**Crystals of space group Pmmm: volume per atom and density**

We calculated the volume per atom and density of 10 crystals of space group Pmmm with PET-OMat-S, using UPET 0.3.1, and collected the results in the table below. Mean atomic masses were taken from the formulas rather than calculated.

| crystal | mean atomic mass (u) | volume per atom (Å³) | density (g/cm³) |
|---|---|---|---|
| NiPdPt2 | 139 | 14.42 | 15.99 |
| HfTa3C4 | 96 | 11.51 | 13.88 |
| InCuAu2 | 143 | 17.47 | 13.60 |
| Mn6CoPt5 | 114 | 14.54 | 12.98 |
| Hf2TaNbC4 | 85 | 12.75 | 11.05 |
| Ta3Ge5 | 113 | 17.10 | 11.00 |
| Mn2FeNi3 | 57 | 11.89 | 7.96 |
| VCoSi2 | 42 | 11.83 | 5.83 |
| NbVSi2 | 50 | 14.57 | 5.70 |
| YScAl2N4 | 30 | 11.19 | 4.52 |

Of all entries, NiPdPt2 has the highest density (15.99 g/cm³) and YScAl2N4 the lowest density (4.52 g/cm³). The mean atomic mass mostly goes up with the density. HfTa3C4 and Mn6CoPt5 are an exception. HfTa3C4 has a higher density than Mn6CoPt5 (13.88 g/cm³ and 12.98 g/cm³), but a lower mean atomic mass (96 u and 114 u). With a volume per atom of 14.54 Å³ against 11.51 Å³, Mn6CoPt5 is less dense than HfTa3C4. That is enough to make up for its heavier atoms.